**Point defects in crystals that contain yttrium: calculated defect formation energy and maximum shift of a host atom**

Below are the defect formation energy and maximum shift of a host atom for 15 point defects in crystals that contain yttrium. All values come from PBEsol calculations that I ran in VASP.

| crystal | crystal structure | defect | defect formation energy (eV) | max. shift of a host atom (Å) |
|---|---|---|---|---|
| La2LuYO6 | P3m1 | O vacancy (next to 3 La and 1 Y), cell of 29 atoms | 6.72 | 0.11 |
| YNbO4 | P2_1 | Li interstitial, cell of 25 atoms | −0.18 | 0.11 |
| YScInN3 | P3m1 | In vacancy, cell of 23 atoms | 5.20 | 0.13 |
| YClO | P4/nmm | Y vacancy, cell of 23 atoms | 13.56 | 0.16 |
| Ca2Y2As2C | P-6m2 | H interstitial, cell of 29 atoms | −0.75 | 0.16 |
| YSc4N5 | R-3m | Sc vacancy (site 2 of 2), cell of 29 atoms | 9.86 | 0.16 |
| Y2CuAuSb4 | P-4m2 | Au-on-Sb antisite (site 3 of 3), cell of 32 atoms | 0.70 | 0.20 |
| YAlPd | P-62m | Al vacancy, cell of 26 atoms | 2.04 | 0.24 |
| Y3Sc2InN6 | P2/m | Sc vacancy, cell of 23 atoms | 9.23 | 0.25 |
| YTaO4 | P2/c | Ta interstitial, cell of 25 atoms | 4.37 | 0.26 |
| LaYNb2O8 | C2 | O vacancy (site 4 of 4), cell of 23 atoms | 6.19 | 0.31 |
| YNiBi | half-Heusler | N interstitial, cell of 25 atoms | 1.37 | 0.31 |
| Y | hcp | Y interstitial, cell of 37 atoms | 2.54 | 0.40 |
| KYSO | Pmm2 | Y-on-K antisite, cell of 32 atoms | −0.33 | 0.45 |
| Y2Si2O7 | C2/m | O vacancy (site 1 of 3), cell of 32 atoms | 6.14 | 0.63 |

- There is no consistent pattern linking maximum shift of a host atom to defect formation energy among these entries.
- Mean defect formation energy: 8.10 eV for the 3 crystals that contain nitrogen, 3.53 eV for the others.
- I find the highest defect formation energy for the Y vacancy in YClO, 13.56 eV, and the lowest defect formation energy for the H interstitial in Ca2Y2As2C, −0.75 eV.